This table contains the maximum atomic spin moment and density of states near the Fermi level of 10 point defects in crystals that contain chromium. All values were obtained from calculations with r2SCAN in the unnamed plane-wave code. The calculations were performed on crystal structures that had first been relaxed with PBE.

| crystal | crystal structure | defect | max. spin moment of an atom (μB) | DOS within 0.4 eV of the Fermi level (states/eV per atom) |
|---|---|---|---|---|
| ZrHfCrN3 | P3m1 | N vacancy (next to 3 Cr and 3 Hf), cell of 35 atoms | 2.1 | 0.28 |
| Zr2CrB2 | P4/mbm | Hf-doped, cell of 30 atoms | 2.0 | 0.57 |
| Ti4CrFe2Ni | R3m | Cr-on-Ni antisite, cell of 32 atoms | 1.9 | 0.74 |
| CrMoCN | P3m1 | Bi-doped, cell of 36 atoms | 2.0 | 0.50 |
| NbCrW2P2 | P4mm | Mn-doped, cell of 24 atoms | 2.3 | 0.49 |
| CrNiTe2 | P-3m1 | 16.7% Sb | 3.3 | 0.68 |
| TaCrMoC3 | P3m1 | 25% V, +1% biaxial strain in the (0001) plane | 2.0 | 0.40 |
| LaCrSb3 | Pbcm | 25% V | 3.1 | 0.44 |
| CrMo7N8 | Cm | F-doped, cell of 32 atoms | 1.9 | 0.36 |
| Cr3MoO8 | Pm | 12.5% N | 2.1 | 0.23 |

The 4 crystals that contain molybdenum have a mean maximum atomic spin moment of 2.0 μB, against 2.5 μB for the remaining crystals. There is no evident relation in this table between the density of states near the Fermi level of a crystal and its maximum atomic spin moment.